All 12 films that contain tungsten in the table were calculated in LAMMPS 22 Jul 2025 with EAM, and the surface energy and mean nearest-neighbour distance given are the resulting values.

```
crystal	crystal structure	film	surface energy (J/m²)	mean nearest-neighbour distance (Å)
TaW(010)	P2/m	11.3 Å	2.260	2.748
TiW5(010)	Cmmm	13.5 Å	2.683	2.739
TaW3(010)	Cmmm	9.0 Å	2.403	2.738
Ta4WMo5(110)	P4/mmm	6.8 Å	2.197	2.736
AgW3(010)	Cmmm	8.8 Å	2.033	2.733
TiW7(010)	Cmmm	8.9 Å	2.395	2.731
TaWMo2(110)	Heusler	6.7 Å	2.293	2.726
TiW2(100)	Fmmm	6.3 Å	2.457	2.709
Ta2WMo2(010)	Cm	4.5 Å	2.180	2.702
WMo3(110)	P4/mmm	4.5 Å	2.268	2.679
WMo6(001)	C2/m	10.4 Å	2.591	2.678
Co3W(0001)	P6_3/mmc	8.2 Å	1.800	2.468
```

TiW5(010) has the highest surface energy in the table, at 2.683 J/m², while Co3W(0001) has the lowest surface energy, at 1.800 J/m². The table shows no clear relationship between the surface energy and the mean nearest-neighbour distance. Of the crystals in the table, 3 contain titanium. Their mean surface energy is 2.512 J/m², while that of the others is 2.225 J/m².